We calculate the net spin moment per atom and density of states near the Fermi level of 10 crystals that contain cobalt with r2SCAN, using VASP, and collect the results in the table below.

```
crystal       structure  net moment per atom (μB)  DOS within 0.2 eV of the Fermi level (states/eV per atom)
CoCu2SnSe4        I-42m                       0.4                                                       0.08
Co3Au3Sn2          R-3m                       0.6                                                       0.53
MnCoSn4            I422                       0.7                                                       0.55
MnFe3Co2          P-3m1                       2.5                                                       0.67
FeCoNi2            P4mm                       1.5                                                       0.69
MnCo3        Cu3Au type                       2.3                                                       0.75
Co2PtGe         Heusler                       0.8                                                       0.89
YCo2        cubic Laves                       0.7                                                       0.96
CoNi2Si         Heusler                       0.5                                                       1.29
CoBr3         ReO3 type                       0.8                                                       1.91
```

Comparing the density of states near the Fermi level with the net spin moment per atom, we see no consistent pattern. Among the crystals, MnFe3Co2 reaches the largest net spin moment per atom with 2.5 μB, while CoCu2SnSe4 shows the smallest net spin moment per atom with 0.4 μB. Grouping the 3 crystals that contain manganese gives a mean net spin moment per atom of 1.8 μB. Outside this group the mean is 0.8 μB.